Density of states near the Fermi level and Fermi velocity of crystals that contain palladium

We calculated the density of states near the Fermi level and Fermi velocity of 7 crystals that contain palladium with optB86b-vdW. The calculations were run in VASP 6.6.1. The results are in the table. The structures used here come from an earlier relaxation with r2SCAN. Unlike the other columns, the mean atomic mass is not calculated. It is taken from the formula.

\begin{tabular}{lrrr}
\hline
crystal & DOS within 0.2 eV of the Fermi level (states/eV per atom) & mean atomic mass (u) & mean Fermi velocity (×10⁵ m/s) \\
\hline
Cu3Pd (Cu3Au type) & 0.4 & 74.26 & 6.9 \\
CoPdO2 (R-3m) & 0.2 & 49.34 & 5.1 \\
TaPd2 (I4/mmm) & 0.5 & 131.26 & 4.0 \\
NbPd2 (I4/mmm) & 0.7 & 101.92 & 3.2 \\
TiPd (P4/nmm) & 1.1 & 77.14 & 2.6 \\
Pd2Mo (I4/mmm) & 0.9 & 102.93 & 2.0 \\
Pd2W (I4/mmm) & 0.7 & 132.23 & 1.9 \\
\hline
\end{tabular}

The highest density of states near the Fermi level belongs to TiPd, with 1.1 states/eV per atom. The lowest density of states near the Fermi level belongs to CoPdO2, with 0.2 states/eV per atom. In most cases, a higher density of states near the Fermi level goes with a lower Fermi velocity. There may be exceptions. The trend does not hold for TiPd and Pd2W. TiPd has a density of states near the Fermi level of 1.1 states/eV per atom and Pd2W one of 0.7 states/eV per atom. Still, the Fermi velocity of TiPd is higher: 2.6 ×10⁵ m/s against 1.9 ×10⁵ m/s.